These 10 crystals of space group F-43m are listed with their Debye temperature, bulk modulus, Young's modulus and Poisson's ratio, which we calculated with PET-OMat-S in UPET 0.3.1.

| crystal | elastic Debye temperature (K) | bulk modulus (GPa) | Young's modulus (GPa) | Poisson's ratio |
|---|---|---|---|---|
| CsRbSnCl6 | 127.7 | 8.79 | 11.9 | 0.2739 |
| LaCeCu4 | 186.0 | 74.81 | 48.0 | 0.3932 |
| SrLiTiH6 | 443.9 | 36.15 | 53.2 | 0.2548 |
| Na4WMoO8 | 357.0 | 51.71 | 72.4 | 0.2670 |
| ZnCr4NiSe8 | 274.3 | 70.27 | 74.9 | 0.3224 |
| ScAlCdCu | 307.3 | 79.89 | 88.6 | 0.3151 |
| Li2AlGaGe2 | 436.6 | 60.62 | 113.1 | 0.1890 |
| MnGa4FeO8 | 478.1 | 159.10 | 150.6 | 0.3423 |
| FeNi4GeO8 | 505.6 | 165.55 | 163.6 | 0.3353 |
| MnGaPtOs | 303.1 | 202.06 | 192.1 | 0.3416 |

Looking at Poisson's ratio, the range runs from 0.1890 for Li2AlGaGe2 up to 0.3932 for LaCeCu4. On the whole, the crystals with a higher Poisson's ratio are also the ones with a higher bulk modulus.

Take CsRbSnCl6 and Li2AlGaGe2: the Poisson's ratio is higher for CsRbSnCl6 (0.2739 against 0.1890), but the bulk modulus is lower (8.79 GPa against 60.62 GPa). LaCeCu4 and FeNi4GeO8 break the trend too: LaCeCu4 has the higher Poisson's ratio, 0.3932 against 0.3353, yet its bulk modulus is lower, 74.81 GPa against 165.55 GPa.